We calculated the volume per atom, band gap and density of 13 crystals of space group C222_1 with PBE, using GPAW, and list them in the following table.

| crystal | volume per atom (Å³) | band gap (eV) | density (g/cm³) |
|---|---|---|---|
| SiCO4 | 10.568 | 6.314 | 2.73 |
| GeO2 | 17.015 | 3.118 | 3.40 |
| SnSiO4 | 17.409 | 2.988 | 3.35 |
| Al3As2P | 22.650 | 1.494 | 3.20 |
| Si3GeSnC5 | 11.935 | 1.209 | 4.67 |
| Ti3Pt3SiGe2 | 17.629 | 0.871 | 9.44 |
| AlInBAs2P | 20.885 | 0.502 | 4.42 |
| SnPb3C2 | 24.970 | 0.000 | 8.47 |
| GePb3C2 | 23.146 | 0.000 | 8.59 |
| GeSn3C2 | 20.128 | 0.000 | 6.23 |
| Si2C | 12.483 | 0.000 | 3.02 |
| Ga2InAs3 | 25.711 | 0.000 | 5.16 |
| GaIn2Sb3 | 33.923 | 0.000 | 5.42 |

The band gap is usually smaller where the volume per atom is larger. Compared with Si2C, Al3As2P has a larger volume per atom (22.650 Å³ versus 12.483 Å³) and yet a larger band gap (1.494 eV versus 0.000 eV).

Measured band gaps are usually larger than those obtained with PBE.